Each row of the table below is one of 6 crystals of space group P3m1 that contain selenium. The columns give the longitudinal speed of sound, density and lattice parameter a, which we calculated with PBE in CP2K 2026.2.

| crystal | longitudinal speed of sound (km/s) | density (g/cm³) | a (Å) |
|---|---|---|---|
| Hg2SeS | 2.971 | 7.30 | 4.35 |
| Zn2SeS | 4.711 | 4.56 | 3.96 |
| ZnCd2Se3 | 3.656 | 5.21 | 4.29 |
| CdHg2Te2Se | 2.822 | 6.71 | 4.63 |
| ZnCd2SeS2 | 4.080 | 4.70 | 4.14 |
| Cd2SeS | 3.743 | 4.95 | 4.30 |

As a rule, a higher longitudinal speed of sound went along with a lower density in this table. The rule was a tendency, and it had exceptions. The trend breaks for Hg2SeS and CdHg2Te2Se. Although the longitudinal speed of sound of Hg2SeS is higher (2.971 km/s, compared with 2.822 km/s for CdHg2Te2Se), the density of Hg2SeS is higher (7.30 g/cm³, compared with 6.71 g/cm³). It was also useful to average by group. For the 3 crystals that contain zinc, the mean longitudinal speed of sound came to 4.149 km/s, compared with 3.179 km/s for the remaining crystals. The longitudinal speed of sound was highest for Zn2SeS at 4.711 km/s and lowest for CdHg2Te2Se at 2.822 km/s. The longitudinal speed of sound decreased steadily along the series Zn2SeS 4.711 km/s, Cd2SeS 3.743 km/s, Hg2SeS 2.971 km/s, where one element went down its group of the periodic table.